Calculated formation energy and lattice parameter a for crystals of space group P6_3 that contain oxygen

Below, the formation energy and lattice parameter a of 10 crystals of space group P6_3 that contain oxygen are shown. These values were obtained from MACE-MPA-0 calculations in MACE. The mean atomic mass is not a result of the calculations. It follows from the formula.

| crystal | mean atomic mass (u) | formation energy (eV/atom) | a (Å) |
|---|---|---|---|
| RbInSiO4 | 41.77 | −2.307 | 5.543 |
| NaLiSO4 | 18.00 | −1.985 | 5.081 |
| CsLiSO4 | 33.70 | −2.055 | 5.511 |
| RbAlSiO4 | 29.22 | −2.941 | 5.337 |
| LiIO3 | 36.37 | −1.168 | 5.476 |
| KAlGeO4 | 28.96 | −2.427 | 5.329 |
| KLiSO4 | 20.30 | −2.063 | 5.240 |
| SnSiO4 | 35.13 | −2.193 | 5.377 |
| RbLiSO4 | 26.92 | −2.060 | 5.335 |
| RbAlGeO4 | 35.58 | −2.423 | 5.415 |

Between mean atomic mass and formation energy, no clear connection appears in this table. For NaLiSO4 −1.985 eV/atom, KLiSO4 −2.063 eV/atom, RbLiSO4 −2.060 eV/atom, CsLiSO4 −2.055 eV/atom, a single element moves down its group. The formation energy does not follow a single direction.